This table contains calculated minimum direct gap, effective electron mass, effective hole mass and volume per atom for 9 crystals of space group I4/mmm. Method: vdW-DF-cx. Program: SIESTA.

```json
[
  {"crystal": "K2NaCl3", "minimum direct gap (eV)": 5.14, "electron mass (mₑ)": 0.46, "hole mass (mₑ)": 1.905, "volume per atom (Å³)": 28.8},
  {"crystal": "Li4AgI5", "minimum direct gap (eV)": 2.96, "electron mass (mₑ)": 0.79, "hole mass (mₑ)": 0.426, "volume per atom (Å³)": 26.5},
  {"crystal": "Li4AgBr5", "minimum direct gap (eV)": 3.70, "electron mass (mₑ)": 0.36, "hole mass (mₑ)": 0.497, "volume per atom (Å³)": 21.2},
  {"crystal": "BaO2", "minimum direct gap (eV)": 2.32, "electron mass (mₑ)": 0.54, "hole mass (mₑ)": 2.974, "volume per atom (Å³)": 16.5},
  {"crystal": "SrO2", "minimum direct gap (eV)": 3.02, "electron mass (mₑ)": 1.02, "hole mass (mₑ)": 2.451, "volume per atom (Å³)": 14.0},
  {"crystal": "Cu2CN2", "minimum direct gap (eV)": 1.39, "electron mass (mₑ)": 0.61, "hole mass (mₑ)": 0.806, "volume per atom (Å³)": 12.1},
  {"crystal": "Mg3Cd2O5", "minimum direct gap (eV)": 2.02, "electron mass (mₑ)": 0.22, "hole mass (mₑ)": 0.705, "volume per atom (Å³)": 11.4},
  {"crystal": "Li4AgF5", "minimum direct gap (eV)": 2.66, "electron mass (mₑ)": 0.88, "hole mass (mₑ)": 1.020, "volume per atom (Å³)": 10.8},
  {"crystal": "Ca2SiO4", "minimum direct gap (eV)": 5.18, "electron mass (mₑ)": 0.62, "hole mass (mₑ)": 1.150, "volume per atom (Å³)": 10.7}
]
```

Ca2SiO4 has the smallest volume per atom in the table, at 10.7 Å³. The largest volume per atom, 28.8 Å³, is found for K2NaCl3. The data give no consistent trend of volume per atom with effective electron mass. Averaged over the 4 crystals that contain oxygen, the volume per atom is 13.2 Å³. Over the others it is 19.9 Å³.